Computed maximum gap near the Fermi level, defect formation energy and outward shift of the neighbours for point defects in crystals that contain antimony

The table below lists the maximum gap near the Fermi level, defect formation energy and outward shift of the neighbours of 9 point defects in crystals that contain antimony, all calculated with PBE in VASP 6.6.1.

```
crystal        crystal structure                                                                          defect  max. gap near the Fermi level (eV)  defect formation energy (eV)  mean outward shift of neighbours (Å)
ScBi2SbTe4Se2                  –                        Sb-on-Bi antisite (6-fold site), sheet, cell of 20 atoms                                 0.9                         0.282                                 −0.07
BiSbTe3                        –                                      Sb-on-Bi antisite, sheet, cell of 20 atoms                                 0.7                         0.281                                 −0.06
BiSbO4                      C2/c                                             Sb-on-Bi antisite, cell of 36 atoms                                 2.3                        −0.036                                 −0.02
Sb2Te3                         –                                      Te-on-Sb antisite, sheet, cell of 35 atoms                                 0.5                         0.779                                  0.00
Mg6SbAs3                      Cm                                      Mg vacancy (site 1 of 6), cell of 29 atoms                                 0.6                         1.962                                  0.02
CsSb2S4                      P-1                                                    Cs vacancy, cell of 27 atoms                                 1.1                         3.108                                  0.06
AlInSbP                     Pmm2                                             Sb-on-Al antisite, cell of 32 atoms                                 0.3                         1.578                                  0.23
Al3In2SbAs4                   Cm                               Sb-on-Al antisite (site 1 of 3), cell of 30 atoms                                 0.3                         1.947                                  0.27
AlSb                      Cmc2_1  Sb-on-Al antisite, +1.2% biaxial strain in the (11-20) plane, cell of 32 atoms                                 0.4                         1.739                                  0.27
```

Splitting the table, the 3 entries that contain bismuth come out at a mean maximum gap near the Fermi level of 1.3 eV, compared with 0.5 eV for the remainder. A larger maximum gap near the Fermi level mostly comes with a smaller outward shift of the neighbours in this table, though not in every case. Exceptions exist. Take the Sb-on-Bi antisite in BiSbO4: its maximum gap near the Fermi level, 2.3 eV, is larger than that of the Sb-on-Bi antisite in ScBi2SbTe4Se2, 0.9 eV. Yet its outward shift of the neighbours, −0.02 Å, is larger than that of the Sb-on-Bi antisite in ScBi2SbTe4Se2, −0.07 Å.